The following entries cover 14 germanium vacancies. Their maximum shift of a host atom and outward shift of the neighbours are calculated values, obtained with PBE in GPAW.

\begin{tabular}{lrrrr}
\hline
crystal & crystal structure & defect & max. shift of a host atom (Å) & mean outward shift of neighbours (Å) \\
\hline
GeBi2Te2Se2 & – & Ge vacancy, sheet, cell of 27 atoms & 0.2 & -0.22 \\
Ge2SnTe3 & Cm & Ge vacancy (site 1 of 2), cell of 23 atoms & 0.4 & 0.07 \\
SiGe15 & Pm & Ge vacancy (site 14 of 15), cell of 31 atoms & 0.4 & -0.20 \\
Si11Ge5 & Pm & Ge vacancy (site 2 of 5), cell of 31 atoms & 0.3 & -0.11 \\
SiGe5N8 & I-4 & Ge vacancy (site 2 of 2), cell of 27 atoms & 0.1 & 0.03 \\
Si2GeSn & Pmm2 & Ge vacancy, −2.4\% biaxial strain in the (001) plane, cell of 31 atoms & 0.5 & -0.33 \\
Ge3N4 & P31c & Ge vacancy (site 2 of 2), cell of 27 atoms & 0.5 & 0.06 \\
Si5Ge5Sn2 & P3m1 & Ge vacancy (site 1 of 5), cell of 35 atoms & 0.4 & -0.25 \\
Si2GeN4 & Pm & Ge vacancy (site 2 of 2), cell of 27 atoms & 0.1 & 0.04 \\
Ge3Sn & P3m1 & Ge vacancy (site 5 of 6), cell of 31 atoms & 0.8 & -0.14 \\
Ru4Si3Ge & R3 & Ge vacancy, cell of 31 atoms & 0.1 & -0.07 \\
SiGe & R-3m & Ge vacancy, cell of 51 atoms & 0.3 & -0.28 \\
Si7Ge & Cm & Ge vacancy, cell of 31 atoms & 0.7 & 0.39 \\
GePb & zinc blende & Ge vacancy, cell of 31 atoms & 0.4 & -0.43 \\
\hline
\end{tabular}

No consistent connection between the maximum shift of a host atom and the outward shift of the neighbours can be seen among these crystals. Among the entries, 3 crystals contain nitrogen. Their mean outward shift of the neighbours is 0.04 Å, while that of the others is −0.14 Å.